**Table of formation energy and refractive index for crystals of space group P-43m**

This table covers 9 crystals of space group P-43m. For each one it gives the formation energy and refractive index. We calculated these with PBE, using VASP 6.6.1.

| crystal | formation energy (eV/atom) | long-wavelength refractive index |
|---|---|---|
| Al3GaP4 | −0.5765 | 2.956 |
| Si3SnC4 | 0.0822 | 2.818 |
| Mg4ZrN4 | −0.7527 | 2.417 |
| Be4Se3S | −0.8500 | 2.415 |
| Hf3TiO8 | −3.3957 | 2.337 |
| Mg3CdSe4 | −1.0950 | 2.282 |
| Hf3GeO8 | −3.0701 | 2.218 |
| Na7LiO4 | −1.2564 | 1.786 |
| NaLi7O4 | −1.7215 | 1.716 |

Si3SnC4 has the highest formation energy in the table, at 0.0822 eV/atom. Hf3TiO8 has the lowest formation energy, at −3.3957 eV/atom. There is a trend in the table. Crystals with a higher formation energy tend to have a higher refractive index. Na7LiO4 and Hf3TiO8 go against this trend. The formation energy of Na7LiO4 is higher (−1.2564 eV/atom against −3.3957 eV/atom). But its refractive index is lower (1.786 against 2.337). The 4 crystals that contain oxygen have a mean formation energy of −2.3609 eV/atom. For the rest, the mean is −0.6384 eV/atom.